## A worked example: volume per atom and effective hole mass in crystals that contain antimony

Here we look at 7 crystals that contain antimony. For each one, the volume per atom and effective hole mass were computed with MS2, using GPAW 26.7.0, and the results are collected in the table.

```
crystal                volume per atom (Å³)  hole mass (mₑ)
VFeSb (half-Heusler)                   15.7           1.055
TaFeSb (half-Heusler)                  16.9           0.918
NbFeSb (half-Heusler)                  17.0           0.926
BSb (zinc blende)                      17.8           0.221
Na3Sb (Fm-3m)                          25.8           0.260
GaSb (zinc blende)                     28.5           0.062
AlSb (zinc blende)                     29.3           0.225
```

A crystal with a larger volume per atom will, more often than not, have a smaller effective hole mass. The trend breaks for NbFeSb and TaFeSb: NbFeSb has a larger volume per atom (17.0 Å³, against 16.9 Å³ for TaFeSb), but the effective hole mass of NbFeSb is larger, at 0.926 mₑ against 0.918 mₑ. Of all the crystals listed, VFeSb has the largest effective hole mass and GaSb the smallest effective hole mass, with 1.055 mₑ and 0.062 mₑ. In BSb 0.221 mₑ, AlSb 0.225 mₑ, GaSb 0.062 mₑ, a single element moves down its group at each step, yet the effective hole mass goes up at some steps and down at others.